## A table of band gap and surface energy for films with (11-20) faces that contain beryllium

For this exercise we take 15 films with (11-20) faces that contain beryllium and tabulate their band gap and surface energy, values that were calculated with PBE using GPAW.

```
crystal            crystal structure    film  band gap (eV)  surface energy (J/m²)
BeTe(11-20)                 wurtzite  14.0 Å          2.120                    0.4
ZnBeTeS(11-20)                   R3m   3.9 Å          3.122                    0.0
BeGeAsP(11-20)                   R3m   7.6 Å          0.352                    0.8
BePdF6(11-20)                    R-3  12.0 Å          0.234                    0.4
Be(11-20)                        hcp  13.6 Å          0.000                    2.1
TiBeB(11-20)                   P-6m2   4.9 Å          0.000                    3.3
Be2Cd2TeS3(11-20)               P3m1   9.8 Å          1.386                   −0.2
BeCdHgTe3(11-20)                P3m1   4.5 Å          1.944                    0.1
ZnBeSe2(11-20)                  P3m1   5.8 Å          2.409                    0.3
BeSe(11-20)                 wurtzite  14.6 Å          3.102                    0.4
K4BeAsP(11-20)                   R3m   5.7 Å          0.520                    0.2
ZrBeSi(11-20)               P6_3/mmc   9.3 Å          0.000                    2.3
BeGeAs2(11-20)                   R3m   7.7 Å          0.303                    0.7
YNbBe2Si2(11-20)               P-3m1   7.5 Å          0.000                    1.6
BeSnAs2(11-20)                   R3m   4.0 Å          0.819                    0.5
```

As a rule, though not without exceptions, a larger band gap goes together with a lower surface energy in this table. One exception is BeSe(11-20) compared with Be2Cd2TeS3(11-20). Its band gap of 3.102 eV exceeds the 1.386 eV of Be2Cd2TeS3(11-20), while its surface energy of 0.4 J/m² is higher than the −0.2 J/m² of Be2Cd2TeS3(11-20).

The same kind of reversal occurs for BeTe(11-20) relative to K4BeAsP(11-20). Here BeTe(11-20) is the crystal with the larger band gap, 2.120 eV as opposed to 0.520 eV, while its surface energy turns out to be higher than that of K4BeAsP(11-20) (0.4 J/m² against 0.2 J/m²). Among the crystals, 4 contain tellurium. Their mean surface energy is 0.1 J/m², against 1.1 J/m² for the others.